Calculated minimum direct gap, electron affinity and ionisation energy for 15 films with (11-20) faces are given in the table. The calculations used LDA as implemented in Quantum ESPRESSO 7.5. Structural relaxation was carried out separately, with r2SCAN, prior to these calculations.

```
crystal           crystal structure    film  minimum direct gap (eV)  electron affinity (eV)  ionisation energy (eV)
CsClO3(11-20)                   R3m   6.3 Å                     5.40                     1.3                     6.6
K2PtC2(11-20)                 P-3m1  10.2 Å                     0.61                     2.0                     2.6
Li2HCl(11-20)                  R-3m   5.0 Å                     3.15                     2.1                     5.2
Ca2BrN(11-20)                  R-3m   3.7 Å                     1.12                     2.2                     3.3
MgScGaO4(11-20)                 R3m   4.9 Å                     3.04                     2.9                     5.9
Al2CO(11-20)                  P-6m2   8.6 Å                     2.48                     3.1                     5.3
CaCuP(11-20)               P6_3/mmc   8.0 Å                     0.69                     3.2                     3.9
ScAl2InN4(11-20)               P3m1   8.3 Å                     1.44                     3.6                     5.1
Zn2BeS3(11-20)                 P3m1   5.5 Å                     2.54                     4.1                     6.4
ZnHgTeSe(11-20)                 R3m   4.3 Å                     1.49                     4.1                     5.6
GaHgSbTe(11-20)                 R3m   4.4 Å                     1.44                     4.2                     5.3
HgPbS2(11-20)                   R3m   8.2 Å                     1.49                     4.2                     5.4
Al3AsPN(11-20)                 P3m1   7.3 Å                     1.22                     4.3                     5.5
Al3Ga2As5(11-20)                R3m   8.0 Å                     1.46                     4.3                     5.4
AlInSbP(11-20)                  R3m  10.7 Å                     0.73                     4.5                     5.2
```

- The minimum direct gap and the ionisation energy broadly rise together. Crystals with a larger minimum direct gap mostly also have a higher ionisation energy.
- This does not hold for Li2HCl(11-20) and Al3AsPN(11-20). Although the minimum direct gap of Li2HCl(11-20) is larger (3.15 eV compared with 1.22 eV), its ionisation energy is lower (5.2 eV compared with 5.5 eV).
- Of the crystals listed, CsClO3(11-20) has the highest ionisation energy, at 6.6 eV, while K2PtC2(11-20) has the lowest, at 2.6 eV.
- Of the crystals listed, 3 contain oxygen. Their mean ionisation energy is 5.9 eV, while the others have a mean of 4.9 eV.